The table below lists the change in volume per atom and distance to the site's neighbours of 11 iron-doped crystals, as calculated with SevenNet-l3i5 in SevenNet.

| crystal | crystal structure | defect | change in volume (%) | mean distance to neighbours (Å) |
|---|---|---|---|---|
| CuAu2 | P-3m1 | Fe-doped, cell of 27 atoms | -0.2 | 2.806 |
| Ga5InAs6 | Pmm2 | Fe-doped, cell of 24 atoms | -1.7 | 2.333 |
| HfSn3O8 | Pmmm | Fe-doped, cell of 24 atoms | -1.2 | 2.061 |
| Ni2Ge | P6_3/mmc | Fe-doped, cell of 36 atoms | -0.1 | 2.537 |
| Bi2SeO2 | I4/mmm | Fe-doped, cell of 25 atoms | -2.3 | 2.156 |
| Ni20Sn3B6 | Fm-3m | Fe-doped, cell of 29 atoms | 0.2 | 2.084 |
| Cu2ZnSnS4 | I-42m | Fe-doped, cell of 32 atoms | -0.4 | 2.294 |
| Sc3AlN | Pm-3m | Fe-doped, cell of 35 atoms | -1.4 | 3.072 |
| GaIn3Te4 | I-42m | Fe-doped, cell of 32 atoms | -0.6 | 2.632 |
| Al2Ru | I4/mmm | Fe-doped, −0.5% biaxial strain in the (001) plane, cell of 27 atoms | -0.5 | 2.773 |
| Al2NiO4 | spinel | Fe-doped, cell of 28 atoms | 0.5 | 1.989 |

Among the crystals listed, Fe-doped Sc3AlN has the largest distance to the site's neighbours, at 3.072 Å, and Fe-doped Al2NiO4 the smallest, at 1.989 Å. No consistent relation between the change in volume per atom and the distance to the site's neighbours can be seen in these data. Separating the 3 crystals that contain oxygen from the others gives mean distance to the site's neighbours values of 2.069 Å and 2.566 Å respectively.